Here we turn to 13 crystals of space group P3m1, whose Young's modulus and mean nearest-neighbour distance were calculated with PBE. All calculations were made in VASP, and the table below sets out the results. Calculations of this kind do not show whether all of these crystals can be made, and some of them exist only on paper.

```
crystal      Young's modulus (GPa)  mean nearest-neighbour distance (Å)
ScCuTe2                      60.91                                2.670
Mg5HgTe4Se2                  35.00                                2.711
Zn2HgTe2S                    45.68                                2.563
GaIn2Sb2P                    61.68                                2.649
YAlN2                       113.59                                2.012
Si3PbC4                     307.42                                1.922
MgZnCdTe3                    39.46                                2.756
MgZnCdS3                     57.18                                2.429
Si2PbC3                     266.80                                1.938
Mg2Cd2TeSe3                  38.50                                2.650
MgZnCdSe3                    47.82                                2.555
NbMoCN                      488.23                                2.207
SiGe2                       126.97                                2.432
```

Of all the crystals in the table, NbMoCN has the highest Young's modulus, 488.23 GPa, and Mg5HgTe4Se2 the lowest, 35.00 GPa. The Young's modulus tends to run against the mean nearest-neighbour distance. Crystals whose mean nearest-neighbour distance is larger mostly show a lower Young's modulus, though not in every case. Compare ScCuTe2 with Zn2HgTe2S. The mean nearest-neighbour distance is 2.670 Å for ScCuTe2 and 2.563 Å for Zn2HgTe2S, so that of ScCuTe2 is larger. Even so, the Young's modulus of ScCuTe2, 60.91 GPa, is higher than that of Zn2HgTe2S, 45.68 GPa. The 3 crystals that contain carbon have a mean Young's modulus of 354.15 GPa, the others one of 62.68 GPa. Consider the series MgZnCdS3 57.18 GPa, MgZnCdSe3 47.82 GPa, MgZnCdTe3 39.46 GPa. One element is replaced by the next one down its group, and each time the Young's modulus decreases.